Crystals that contain cobalt, density, density of states near the Fermi level, mean nearest-neighbour distance and formation energy

Listed below are density, density of states near the Fermi level, mean nearest-neighbour distance and formation energy of 13 crystals that contain cobalt. All values were calculated with LDA using VASP 6.6.1.

```
crystal,structure,density (g/cm³),DOS within 0.2 eV of the Fermi level (states/eV per atom),mean nearest-neighbour distance (Å),formation energy (eV/atom)
Co3Pd4,C2/m,11.33,1.1,2.498,0.08
CoNiCuIr,P3m1,13.32,1.2,2.443,0.11
CoNi2PdGe4,Pm,8.86,0.3,2.333,-0.41
CoGe,zinc blende,6.41,0.6,2.229,0.47
TaCoAgRu,Pmmm,13.52,0.8,2.624,0.03
Al3Co2,P-3m1,5.09,0.8,2.381,-0.52
CoCu2,fluorite,8.09,1.8,2.315,0.74
CoPdPtSi3,P4mm,9.76,0.5,2.503,-0.37
V2CoSe2S2,Cm,6.27,0.7,2.292,-0.87
VCoSe4,Cmmm,6.50,0.8,2.333,-0.38
Co2AgW,P4/mmm,13.63,1.3,2.545,0.38
Al2CoPt,Heusler,10.12,0.6,2.541,-0.81
CoP,Pnma,6.86,0.5,2.166,-0.78
```

Mean nearest-neighbour distance ranges from 2.166 Å for CoP to 2.624 Å for TaCoAgRu. Broadly, density rises with mean nearest-neighbour distance. An exception is Al3Co2. Its mean nearest-neighbour distance, 2.381 Å, is larger than that of CoP, 2.166 Å, but its density, 5.09 g/cm³, is lower than the 6.86 g/cm³ of CoP. The mean nearest-neighbour distance hardly separates Co2AgW (2.545 Å) from Al2CoPt (2.541 Å). Their densities, 13.63 g/cm³ and 10.12 g/cm³, are clearly apart.